### Comparing minimum direct gap, ionisation energy and electron affinity across films that contain lead

This table lists the minimum direct gap, ionisation energy and electron affinity of 8 films that contain lead. The values were calculated with SCAN in VASP. The structures used here come from an earlier relaxation with PBEsol.

```
crystal            crystal structure    film  minimum direct gap (eV)  ionisation energy (eV)  electron affinity (eV)
PbSO3(010)                    P2_1/m  10.6 Å                    3.402                    6.46                     3.1
CdPbO2(010)                   P2_1/m   8.0 Å                    2.427                    5.35                     3.0
Pb2SeS(11-20)                   P3m1  10.1 Å                    1.665                    4.57                     2.9
CdPbS2(10-10)                   R-3m   6.9 Å                    1.592                    5.73                     4.3
PbTe(001)                  rock salt  19.3 Å                    1.071                    4.68                     3.6
SnPbTeSe(11-20)                  R3m   8.8 Å                    0.946                    4.72                     3.8
PbSe(001)                  rock salt  18.3 Å                    0.944                    4.56                     3.6
Sn2Pb3Te3Se2(010)               Imm2  12.5 Å                    0.648                    4.17                     3.5
```

When the minimum direct gap is larger, the ionisation energy is usually higher too. Comparing Pb2SeS(11-20) and SnPbTeSe(11-20) shows an exception. The minimum direct gap is larger for Pb2SeS(11-20) (1.665 eV) than for SnPbTeSe(11-20) (0.946 eV). The ionisation energy, however, is lower for Pb2SeS(11-20) (4.57 eV) than for SnPbTeSe(11-20) (4.72 eV). The ionisation energy ranges from 4.17 eV for Sn2Pb3Te3Se2(010) to 6.46 eV for PbSO3(010).